Computed surface energy, mean nearest-neighbour distance and minimum direct gap for films with (100) faces that contain tellurium

Here we summarize PBEsol calculations in Quantum ESPRESSO 7.5 of the surface energy, mean nearest-neighbour distance and minimum direct gap for 11 films with (100) faces that contain tellurium.

| crystal | crystal structure | film | surface energy (J/m²) | mean nearest-neighbour distance (Å) | minimum direct gap (eV) |
|---|---|---|---|---|---|
| Pb4TeSe2S(100) | I4/mmm | 6.2 Å | 0.2 | 2.7992 | 1.0 |
| Sc2GeTe3Se(100) | Imm2 | 11.4 Å | 0.3 | 2.6762 | 0.8 |
| BaLiTeF(100) | P4/nmm | 4.5 Å | 0.5 | 2.5751 | 2.2 |
| Cd3Hg2Te5(100) | I-4m2 | 9.2 Å | 0.2 | 2.7724 | 0.9 |
| Zn6Te5Se(100) | C2 | 6.4 Å | 0.4 | 2.5242 | 1.5 |
| Cd4HgTe5(100) | Imm2 | 4.6 Å | 0.2 | 2.7458 | 1.8 |
| HgCdTe2(100) | Pmn2_1 | 9.2 Å | 0.2 | 2.7694 | 1.2 |
| Pb2TeSe(100) | C2/m | 21.7 Å | 0.4 | 3.0225 | 0.4 |
| Sc2GeTe4(100) | I-4m2 | 5.8 Å | 0.3 | 2.7570 | 1.1 |
| MgCd4Te3Se2(100) | I-4m2 | 6.7 Å | 0.3 | 2.6734 | 1.3 |
| Be2Cd3TeS4(100) | I-4m2 | 3.9 Å | 0.3 | 2.2205 | 1.3 |

Of all the crystals listed, BaLiTeF(100) has the largest minimum direct gap (2.2 eV) and Pb2TeSe(100) the smallest (0.4 eV). On the whole, a larger minimum direct gap goes with a smaller mean nearest-neighbour distance, but not in every case. One exception is HgCdTe2(100), with a minimum direct gap of 1.2 eV and a mean nearest-neighbour distance of 2.7694 Å, compared with Sc2GeTe3Se(100), with a minimum direct gap of 0.8 eV and a mean nearest-neighbour distance of 2.6762 Å. Its minimum direct gap is larger, but its mean nearest-neighbour distance is larger.